The following 13 crystals that contain germanium are listed with their shear modulus, volume per atom, formation energy and bulk modulus, as calculated in UPET with PET-OMat-S.

```
crystal             shear modulus (GPa)  volume per atom (Å³)  formation energy (eV/atom)  bulk modulus (GPa)
GePb5C4 (Imm2)                       42                 21.52                      1.2568                  67
Ge4SnC3 (P3m1)                       58                 16.11                      0.6507                  91
Ge3Pb (P-4m2)                        23                 28.55                      0.1758                  46
HfSi5Ge2C4 (Pmm2)                    42                 14.46                      0.1271                 131
Si3GeC2 (Cc)                        113                 13.43                      0.1102                 146
Si5Ge (Imm2)                         58                 20.88                      0.0085                  83
Ti4GeSn2C (Pm)                       26                 19.28                     -0.0665                   8
Si3GeC4 (P3m1)                      172                 10.90                     -0.0922                 198
In2GeTe (I-42d)                      19                 34.19                     -0.1603                  34
VWSi2Ge2 (Amm2)                     124                 14.25                     -0.1693                 166
Mg6SiGe2 (Immm)                      41                 21.77                     -0.2301                  57
Na2Au2GePb (Cm)                      15                 23.65                     -0.2785                  40
HfMn3Fe3Si5Ge (P1)                  104                 12.75                     -0.4519                 161
```

The table shows a tendency toward a smaller volume per atom in crystals with a higher shear modulus. Against the tendency: shear modulus 42 GPa for GePb5C4 and 26 GPa for Ti4GeSn2C, volume per atom 21.52 Å³ and 19.28 Å³. The volume per atom of GePb5C4 is thus larger despite its higher shear modulus. Volume per atom ranges from 10.90 Å³ for Si3GeC4 to 34.19 Å³ for In2GeTe. Mean volume per atom: 15.49 Å³ for the 7 crystals that contain silicon, 23.88 Å³ for the rest.

Whether each crystal can be synthesized is not established by these calculations, and some are known only on paper.